Exercise: comparing electronic permittivity, elastic constant C12, elastic constant C13 and Poisson's ratio across crystals that contain tellurium

Here are 7 crystals that contain tellurium together with their electronic permittivity, elastic constant C12, elastic constant C13 and Poisson's ratio. These values are calculated, not measured: the method is PBEsol, and the program is the unnamed code.

| crystal | electronic relative permittivity | C12 (GPa) | C13 (GPa) | Poisson's ratio |
|---|---|---|---|---|
| In2TeS2 (I4_1md) | 6.1 | 7.7 | 8.8 | 0.23 |
| AlAgSiTe4 (I-4) | 10.7 | 23.3 | 27.2 | 0.26 |
| LiAgB2Te4 (I-4) | 9.8 | 38.0 | 47.1 | 0.32 |
| Mg2BeCd2Te5 (R3m) | 7.2 | 30.4 | 28.6 | 0.35 |
| Mg3Te2Se (I-4m2) | 5.4 | 24.6 | 34.6 | 0.36 |
| NaMg2AlTe4 (I-42m) | 5.7 | 27.2 | 28.2 | 0.37 |
| LaTeF (P6_3mc) | 6.5 | 46.1 | 28.9 | 0.41 |

Reading down the Poisson's ratio column, LaTeF has the highest value at 0.41, and In2TeS2 has the lowest at 0.23. Now compare Poisson's ratio with elastic constant C12. On the whole, the crystals with a higher Poisson's ratio are also the ones whose elastic constant C12 is higher. A departure from this is found for Mg3Te2Se and LiAgB2Te4. Although the Poisson's ratio of Mg3Te2Se is higher (0.36 versus 0.32), its elastic constant C12 is lower (24.6 GPa versus 38.0 GPa). The mean Poisson's ratio is 0.36 for the 3 crystals that contain magnesium and 0.30 for those that do not.